All values in the table come from LDA calculations in VASP, and they cover the longitudinal speed of sound and elastic constant C11 of 12 crystals that contain platinum.

```
crystal         structure  longitudinal speed of sound (km/s)  C11 (GPa)
MgPtSb       half-Heusler                                4.15        155
ZrPtGe       half-Heusler                                4.93        233
Al5Ni2Cu2Pt          P3m1                                5.83        238
LiPt7               Fm-3m                                4.52        371
GaPt3          Cu3Au type                                4.60        367
YPt2          cubic Laves                                4.65        288
FeNiPt2            P4/mmm                                5.01        377
Ca2Pt3O8             R-3m                                5.04        256
ScPtSb       half-Heusler                                4.70        200
HfPtGe       half-Heusler                                4.47        238
FeCoNiPt             P4mm                                5.60        469
Pt3Pb          Cu3Au type                                3.85        275
```

I can't see any clear relation between the elastic constant C11 and the longitudinal speed of sound in this table. In terms of longitudinal speed of sound, the range runs from 3.85 km/s for Pt3Pb up to 5.83 km/s for Al5Ni2Cu2Pt.